Crystals that contain selenium: effective hole mass, effective electron mass and minimum direct gap

7 crystals that contain selenium with their effective hole mass, effective electron mass and minimum direct gap, calculated with LDA in GPAW. Prior structure relaxation: rVV10. The mean atomic mass is not a calculated result. It follows from the formula.

```json
[
  {"crystal": "Pb4TeSeS2 (Pm)", "hole mass (mₑ)": 0.2, "electron mass (mₑ)": 0.236, "mean atomic mass (u)": 137.44, "minimum direct gap (eV)": 0.4},
  {"crystal": "Sn4TeSeS2 (Pm)", "hole mass (mₑ)": 0.7, "electron mass (mₑ)": 0.351, "mean atomic mass (u)": 93.19, "minimum direct gap (eV)": 0.7},
  {"crystal": "Sn3Se2S4 (P-3m1)", "hole mass (mₑ)": 0.6, "electron mass (mₑ)": 0.334, "mean atomic mass (u)": 71.37, "minimum direct gap (eV)": 0.7},
  {"crystal": "Mo4Te3Se4S (Pm)", "hole mass (mₑ)": 1.1, "electron mass (mₑ)": 0.677, "mean atomic mass (u)": 92.88, "minimum direct gap (eV)": 0.8},
  {"crystal": "Ge3SnSe2S2 (Pm)", "hole mass (mₑ)": 0.6, "electron mass (mₑ)": 0.314, "mean atomic mass (u)": 69.83, "minimum direct gap (eV)": 1.1},
  {"crystal": "Mo2SeS3 (P3m1)", "hole mass (mₑ)": 0.8, "electron mass (mₑ)": 0.670, "mean atomic mass (u)": 61.18, "minimum direct gap (eV)": 1.1},
  {"crystal": "WMo3Se8 (P-6m2)", "hole mass (mₑ)": 1.0, "electron mass (mₑ)": 0.619, "mean atomic mass (u)": 91.95, "minimum direct gap (eV)": 1.2}
]
```

Minimum direct gap is largest for WMo3Se8 (1.2 eV) and smallest for Pb4TeSeS2 (0.4 eV). On the whole, the higher the mean atomic mass, the smaller the minimum direct gap. Mo4Te3Se4S and Sn3Se2S4 go against this. Mo4Te3Se4S has the higher mean atomic mass (92.88 u against 71.37 u) but a larger minimum direct gap (0.8 eV against 0.7 eV). Crystals that contain tellurium (3 of them) average 0.6 eV in minimum direct gap, against 1.0 eV for the others. For Sn4TeSeS2 and WMo3Se8, mean atomic mass is nearly equal at 93.19 u and 91.95 u, yet minimum direct gap is 0.7 eV and 1.2 eV.